The values of maximum atomic spin moment, density and volume per atom below were calculated, not measured. They cover 8 crystals of two elements and were obtained with WC in SIESTA. The mean atomic mass is not a result of the calculations. It follows from the formula.

```
crystal               max. spin moment of an atom (μB)  density (g/cm³)  volume per atom (Å³)  mean atomic mass (u)
FeCo (Cmme)                                       2.50             8.67                  11.0                    57
FeCo (CsCl type)                                  2.76             8.55                  11.2                    57
CoCu (C2)                                         1.64             9.33                  10.9                    61
Cu2Ru (antifluorite)                              1.24             8.39                  15.1                    76
Ti3Ag5 (Amm2)                                     1.14             8.53                  16.6                    85
CoAg3 (Imm2)                                      1.74            10.25                  15.5                    96
HfCo (CsCl type)                                  0.49            13.17                  15.0                   119
TiAu (CsCl type)                                  0.78            12.11                  16.8                   122
```

TiAu has the largest volume per atom in the table, at 16.8 Å³. CoCu has the smallest, at 10.9 Å³. On the whole, the volume per atom follows the mean atomic mass upward.

The tendency does not hold for HfCo and Ti3Ag5. HfCo has a higher mean atomic mass (119 u vs. 85 u). Its volume per atom is nonetheless smaller (15.0 Å³ vs. 16.6 Å³). Averaged over the 5 crystals that contain cobalt, the volume per atom is 12.7 Å³. The remaining crystals give 16.2 Å³.